Ionisation energy, electron affinity and band gap for sheets that contain chlorine

Calculated values (HSE06, VASP) of the ionisation energy, electron affinity and band gap are listed for 9 sheets that contain chlorine. Structures: relaxed with PBEsol before these calculations.

```
crystal       ionisation energy (eV)  electron affinity (eV)  band gap (eV)
CuBiCl4                          6.2                    3.88            2.3
ZrSnN2Cl2                        7.8                    5.29            2.5
ZrHfSn2N4Cl4                     7.8                    5.23            2.6
CdNi2Cl6                         8.2                    3.89            4.3
MnCl2                            7.6                    3.11            4.5
NiCl2O8                          9.9                    4.44            5.5
CaCdCl4                          9.0                    3.28            5.7
Mg3BrCl5                         8.8                    1.75            7.0
CaMgCl4                          9.1                    1.93            7.2
```

- In most cases, the crystal with the larger electron affinity has the smaller band gap.
- This does not hold for ZrHfSn2N4Cl4 and CuBiCl4. The electron affinity of ZrHfSn2N4Cl4, 5.23 eV, exceeds the 3.88 eV of CuBiCl4, but the band gap of ZrHfSn2N4Cl4 is larger: 2.6 eV against 2.3 eV.
- ZrSnN2Cl2 has the largest electron affinity in the table, 5.29 eV, and Mg3BrCl5 the smallest, 1.75 eV.
- Similar electron affinity, different band gap: CuBiCl4 has 3.88 eV and 2.3 eV, CdNi2Cl6 has 3.89 eV and 4.3 eV.